Listed below are 9 crystals of four elements. For each, the effective electron mass, effective hole mass, mean nearest-neighbour distance and formation energy were calculated with r2SCAN, using the unnamed code.

| crystal | structure | electron mass (mₑ) | hole mass (mₑ) | mean nearest-neighbour distance (Å) | formation energy (eV/atom) |
|---|---|---|---|---|---|
| ZnBeTeSe | Ima2 | 0.2 | 0.304 | 2.3741 | -0.645 |
| Sc2AlGaN4 | I-4 | 1.8 | 2.647 | 1.9630 | -1.421 |
| La2ScAlO6 | C2/m | 0.9 | 1.485 | 2.0258 | -3.712 |
| ScGaB2O6 | R-3 | 1.9 | 2.094 | 1.5135 | -2.812 |
| ZrAl2PbO6 | R32 | 1.3 | 1.289 | 1.9725 | -2.790 |
| LuScB2O6 | R-3 | 1.9 | 1.462 | 1.5382 | -3.305 |
| Pb4TeSO10 | Cm | 0.6 | 1.726 | 1.8944 | -1.319 |
| ZnBeTeSe | I-4m2 | 0.2 | 0.302 | 2.3781 | -0.642 |
| La2ZrPbO6 | R32 | 1.8 | 2.230 | 2.1812 | -2.868 |

As a rule, a larger effective electron mass comes with a lower formation energy. The trend is clear but not strict. ScGaB2O6 and La2ScAlO6 form an exception. The effective electron mass of ScGaB2O6 is 1.9 mₑ, against 0.9 mₑ for La2ScAlO6. The formation energy of ScGaB2O6 is -2.812 eV/atom, which is higher than the -3.712 eV/atom of La2ScAlO6. Among these crystals, the formation energy is highest for ZnBeTeSe (I-4m2) (-0.642 eV/atom). It is lowest for La2ScAlO6 (-3.712 eV/atom).